This table contains 6 films that contain bromine with their ionisation energy and band gap, calculated with PBE+D3(BJ) in Quantum ESPRESSO. The calculations use structures previously relaxed with PBEsol.

```
crystal	crystal structure	film	ionisation energy (eV)	band gap (eV)
Na2Li3Br5(001)	–	14 Å, Na at the surface	6.088	4.70
Ca2SbBr(11-20)	P-6m2	7.9 Å	3.845	1.14
Li3Ag2Br5(001)	–	14 Å, Ag at the surface	4.847	1.11
Li3Cu2Br5(001)	–	14 Å, Cu at the surface	4.771	0.81
Cs3I2Br(100)	Cmmm	12.6 Å	4.784	3.41
LiBr(001)	–	14 Å, Li at the surface	6.562	4.98
```

Ionisation energy and band gap tend to rise together across the table. One exception: ionisation energy is 4.847 eV for Li3Ag2Br5(001) and 3.845 eV for Ca2SbBr(11-20), while band gap is 1.11 eV for Li3Ag2Br5(001) and 1.14 eV for Ca2SbBr(11-20), so the band gap of Li3Ag2Br5(001) is smaller despite its higher ionisation energy. Ionisation energy is almost equal for Li3Cu2Br5(001) (4.771 eV) and Cs3I2Br(100) (4.784 eV), whereas band gap is 0.81 eV and 3.41 eV respectively.